Band gaps of crystals that contain germanium

For 9 crystals that contain germanium, the band gaps given below were calculated with PBEsol using SIESTA. The crystal structures were relaxed beforehand with PBE. Unlike the other quantities, the mean atomic mass is taken from the formula rather than calculated.

| crystal | structure | mean atomic mass (u) | band gap (eV) |
|---|---|---|---|
| Si2GeN4 | P2_1/m | 26.4 | 3.422 |
| GeSn5N8 | I-4 | 55.6 | 0.261 |
| Si4GeC3O16 | C2 | 19.9 | 5.046 |
| ZrTiGeO6 | P3m1 | 34.2 | 1.504 |
| Pt2SiGe | Pmn2_1 | 122.7 | 0.000 |
| Si3Ge2PbC2 | Pm | 57.6 | 0.000 |
| MnGaGe | P4/nmm | 65.8 | 0.000 |
| GeSn3O8 | Immm | 46.4 | 0.354 |
| Zr2Si4Ge5C | P3m1 | 55.8 | 0.000 |

The 3 crystals that contain oxygen have a mean band gap of 2.301 eV, the others one of 0.614 eV. A larger band gap tends to go with a lower mean atomic mass.